Electron affinity, mean nearest-neighbour distance and surface energy: results for films with (11-20) faces

Below are 8 films with (11-20) faces with their electron affinity, mean nearest-neighbour distance and surface energy. We computed them with PBE, using VASP.

```
crystal           crystal structure   film  electron affinity (eV)  mean nearest-neighbour distance (Å)  surface energy (J/m²)
Mg2ZnCdS4(11-20)               P3m1  4.0 Å                     3.4                               2.3518                  0.362
Zn2SeS(11-20)                  P3m1  3.9 Å                     3.3                               2.3042                  0.232
AlGa2AsP2(11-20)               P3m1  4.0 Å                     3.7                               2.3316                  0.555
MgZnO2(11-20)                  P3m1  8.2 Å                     3.7                               1.9444                  1.113
HfSiC2(11-20)                P6_3mc  6.6 Å                     2.7                               1.9162                  1.315
AlCuNCl(11-20)                 P3m1  4.9 Å                     4.0                               1.9504                  0.909
Ga2PN(11-20)                   P3m1  3.6 Å                     3.1                               1.9598                  0.237
AlN(11-20)                 wurtzite  9.4 Å                     2.9                               1.8516                  2.224
```

Mg2ZnCdS4(11-20) has the largest mean nearest-neighbour distance, at 2.3518 Å. AlN(11-20) has the smallest mean nearest-neighbour distance, at 1.8516 Å. The surface energy and the mean nearest-neighbour distance mostly run against each other: a higher surface energy usually means a smaller mean nearest-neighbour distance. Mg2ZnCdS4(11-20) is an exception. Its surface energy is higher than that of Zn2SeS(11-20) (0.362 J/m² against 0.232 J/m²), but its mean nearest-neighbour distance is larger (2.3518 Å against 2.3042 Å).